Here you will find 11 films with (10-10) faces with their surface energy and mean nearest-neighbour distance, each value calculated using r2SCAN as implemented in the unnamed code.

| crystal | crystal structure | film | surface energy (J/m²) | mean nearest-neighbour distance (Å) |
|---|---|---|---|---|
| MgZn2Cd3O6(10-10) | P31m | 5.1 Å | 0.909 | 1.953 |
| TaNb2N3(10-10) | R32 | 8.9 Å | 3.291 | 2.150 |
| Ta2AlC(10-10) | P6_3/mmc | 5.3 Å | 2.852 | 2.280 |
| Co2PdSi6(10-10) | P-3m1 | 9.8 Å | 1.786 | 2.281 |
| Pt2Si(10-10) | P-62m | 5.6 Å | 1.681 | 2.368 |
| InP(10-10) | wurtzite | 14.2 Å | 0.634 | 2.523 |
| MnInCu4(10-10) | P6_3mc | 8.4 Å | 1.423 | 2.528 |
| Ru(10-10) | hcp | 9.3 Å | 3.242 | 2.599 |
| Zn2Al7(10-10) | P-31m | 8.5 Å | 0.935 | 2.695 |
| Ti3Sn(10-10) | P6_3/mmc | 10.1 Å | 1.665 | 2.842 |
| YMgAg(10-10) | P-62m | 6.5 Å | 1.212 | 2.889 |

The highest surface energy in the table belongs to TaNb2N3(10-10), at 3.291 J/m². At the other end, InP(10-10) has the lowest surface energy, at 0.634 J/m². In this table the surface energy and the mean nearest-neighbour distance show no clear relation to each other.